Computed elastic constant C12, elastic constant C33, transverse speed of sound and minimum optical phonon frequency for crystals that contain silicon

Listed below are the elastic constant C12, elastic constant C33, transverse speed of sound and minimum optical phonon frequency of 8 crystals that contain silicon, as calculated with PET-OMat-S in UPET 0.3.1.

```
crystal	C12 (GPa)	C33 (GPa)	transverse speed of sound (km/s)	min. optical phonon at Γ (cm⁻¹)
ZrSi2C3 (I-4m2)	43.13	297.3	3.83	173.68
Mn4Co2SiGe (P-4m2)	85.15	286.2	3.58	148.82
HfSiC2 (R3m)	87.25	343.0	2.75	127.99
HfTiSi (P-62m)	85.12	188.6	3.02	107.05
Ti4AlSiC2 (P-6m2)	79.73	323.1	5.21	103.91
Ir2RuSi6 (I4/mmm)	129.12	232.5	2.44	88.93
Co4RuSi10 (R-3m)	111.76	253.4	3.53	71.50
HfSi5SnC5 (P3m1)	87.84	458.6	4.83	62.97
```

Across the table, a higher minimum optical phonon frequency mostly coincides with a lower elastic constant C12. Counter to the trend, Mn4Co2SiGe shows an elastic constant C12 of 85.15 GPa, which is higher than the 79.73 GPa found for Ti4AlSiC2, even though Mn4Co2SiGe has the higher minimum optical phonon frequency (148.82 cm⁻¹ against 103.91 cm⁻¹). The highest minimum optical phonon frequency in the table is found for ZrSi2C3 (173.68 cm⁻¹), and the lowest minimum optical phonon frequency for HfSi5SnC5 (62.97 cm⁻¹). The synthesizability of these crystals is not addressed by calculations of this kind, and some are known only on paper.